# Table of degree of spin polarisation near the Fermi level and density of states near the Fermi level for crystals that contain titanium

Here are calculated degree of spin polarisation near the Fermi level and density of states near the Fermi level for 9 crystals that contain titanium. The calculations were done with LDA in Quantum ESPRESSO 7.5. The crystal structures were relaxed with PBEsol before these calculations.

| crystal | structure | degree of spin polarisation (%) | DOS within 0.2 eV of the Fermi level (states/eV per atom) |
|---|---|---|---|
| Hf2TiCrN4 | Pmm2 | 1 | 0.394 |
| TiCrO3 | R-3 | 20 | 0.373 |
| TiFePd6 | P4/mmm | 21 | 0.614 |
| TiVSi | half-Heusler | 37 | 1.238 |
| LaTiO3 | P3m1 | 64 | 0.639 |
| BaTi3O6 | P4/mmm | 69 | 0.564 |
| SrTi3O6 | P4/mmm | 75 | 0.563 |
| Ca2TiCrO6 | P4/mmm | 94 | 0.268 |
| TiFeO3 | R3c | 99 | 0.433 |

Density of states near the Fermi level does not follow degree of spin polarisation near the Fermi level in any obvious way in these data. Averaged over the 6 crystals that contain oxygen, the degree of spin polarisation near the Fermi level is 70 %, against 20 % for the rest.